**Worked example on crystals with the cubic perovskite structure that contain oxygen: mean nearest-neighbour distance and density of states near the Fermi level**

The table below listed the mean nearest-neighbour distance and density of states near the Fermi level of 13 crystals with the cubic perovskite structure that contain oxygen, all calculated with r2SCAN in VASP 6.6.1.

```
crystal,mean nearest-neighbour distance (Å),DOS within 0.2 eV of the Fermi level (states/eV per atom)
BaFeO3,2.1336,0.131
SrFeO3,2.0757,0.162
LaAgO3,2.1982,0.169
CaFeO3,2.0323,0.178
LiWO3,2.0929,0.198
CaTaO3,2.1647,0.230
MgNbO3,2.1685,0.282
MgTaO3,2.1513,0.290
LaFeO3,2.1072,0.297
BaVO3,2.1323,0.305
GaFeO3,2.0130,0.340
LaNbO3,2.1926,0.475
LaCoO3,2.0643,0.829
```

The highest density of states near the Fermi level in the table belonged to LaCoO3, at 0.829 states/eV per atom, while BaFeO3 had the lowest density of states near the Fermi level, at 0.131 states/eV per atom. Knowing the mean nearest-neighbour distance of a crystal in this set did not tell us much about its density of states near the Fermi level. With only one element exchanged for its heavier group partner at each step, the density of states near the Fermi level went down every time: CaFeO3 0.178 states/eV per atom, SrFeO3 0.162 states/eV per atom, BaFeO3 0.131 states/eV per atom. A useful comparison was that of LaAgO3 with LaNbO3. Their mean nearest-neighbour distances of 2.1982 Å and 2.1926 Å were almost equal, while their densities of states near the Fermi level of 0.169 states/eV per atom and 0.475 states/eV per atom were not.